The following table holds results for 12 crystals that contain phosphorus, namely their density, minimum direct gap and volume per atom. These were computed with PBE in GPAW. Unlike the other columns, the mean atomic mass needs no calculation, since it is fixed by the formula alone.

| crystal | structure | density (g/cm³) | minimum direct gap (eV) | volume per atom (Å³) | mean atomic mass (u) |
|---|---|---|---|---|---|
| PtP2 | Pa-3 | 8.94 | 1.4 | 15.919 | 85.7 |
| Zn3P2 | Ia-3 | 4.56 | 0.4 | 18.780 | 51.6 |
| BaSrPI | R3m | 4.16 | 1.6 | 38.237 | 95.7 |
| Cu2P2O7 | C2/m | 3.85 | 0.8 | 11.789 | 27.4 |
| Al2GaAs2P | P3m1 | 3.70 | 1.2 | 22.781 | 50.8 |
| BaMg2AsP | P4mm | 3.30 | 1.2 | 29.394 | 58.4 |
| BPC2 | P222_1 | 3.27 | 0.8 | 8.353 | 16.5 |
| Al2BAsP2 | I-4m2 | 3.03 | 0.8 | 18.430 | 33.6 |
| BaCa2AsP | P4mm | 2.92 | 1.8 | 36.720 | 64.7 |
| Mg3P2 | Ia-3 | 2.04 | 1.6 | 21.917 | 27.0 |
| TiP2S6 | Fdd2 | 1.99 | 1.5 | 27.974 | 33.6 |
| Na3PS4 | I-42m | 1.80 | 2.9 | 26.359 | 28.5 |

The minimum direct gap ranges from 0.4 eV for Zn3P2 to 2.9 eV for Na3PS4. In this table, a larger minimum direct gap mostly goes along with a larger volume per atom. BaMg2AsP and Mg3P2 are one counterexample. The minimum direct gap of Mg3P2 (1.6 eV) is larger than that of BaMg2AsP (1.2 eV), but the volume per atom of Mg3P2 (21.917 Å³) is smaller than that of BaMg2AsP (29.394 Å³). Likewise, Na3PS4 has a larger minimum direct gap than BaSrPI (2.9 eV and 1.6 eV), while its volume per atom is smaller than that of BaSrPI (26.359 Å³ and 38.237 Å³). These results do not tell whether every crystal listed can actually be made. Some are known only from calculations.